## Calculated defect formation energy, gap between filled and empty levels and maximum shift of a host atom for tin vacancies in crystals that contain sulfur

For 10 tin vacancies in crystals that contain sulfur, the defect formation energy, gap between filled and empty levels and maximum shift of a host atom were calculated with r2SCAN using VASP 6.6.1, and the results are given below.

| crystal | crystal structure | defect | defect formation energy (eV) | gap between filled and empty levels (eV) | max. shift of a host atom (Å) |
|---|---|---|---|---|---|
| Ge3SnSe3S | R3m | Sn vacancy, cell of 31 atoms | 0.51 | 0.00 | 0.7 |
| Sr2SnS4 | Ama2 | Sn vacancy, cell of 27 atoms | 3.87 | 1.60 | 2.7 |
| GeSnSeS | R3m | Sn vacancy, cell of 27 atoms | 0.64 | 0.00 | 0.3 |
| ZrTiSn2S8 | C2/m | Sn vacancy, cell of 23 atoms | 2.69 | 0.69 | 0.8 |
| HfSn3S8 | R-3m | Sn vacancy, cell of 23 atoms | 2.78 | 1.22 | 0.8 |
| Mg2SnS3 | Immm | Sn vacancy, cell of 29 atoms | -0.33 | 0.24 | 0.2 |
| Sn2SeS3 | Imm2 | Sn vacancy (next to 4 S and 2 Se), cell of 23 atoms | 4.03 | 0.39 | 1.2 |
| Cu2ZnSnS4 | I-4 | Sn vacancy, cell of 31 atoms | 3.41 | 0.00 | 0.2 |
| ZrSn2S6 | – | Sn vacancy, sheet, cell of 26 atoms | 3.47 | 1.21 | 2.0 |
| TiSn3SeS7 | Cm | Sn vacancy (next to 6 S), cell of 23 atoms | 2.31 | 1.04 | 0.9 |

The maximum shift of a host atom and the gap between filled and empty levels tend to rise together: a larger maximum shift of a host atom usually goes with a larger gap between filled and empty levels. The tendency does not hold for the Sn vacancy in Sn2SeS3 and the Sn vacancy in HfSn3S8. Although the maximum shift of a host atom of the Sn vacancy in Sn2SeS3 is larger (1.2 Å against 0.8 Å), its gap between filled and empty levels is smaller (0.39 eV against 1.22 eV).

The defect energies are for neutral defects, with atoms exchanged with the pure elements.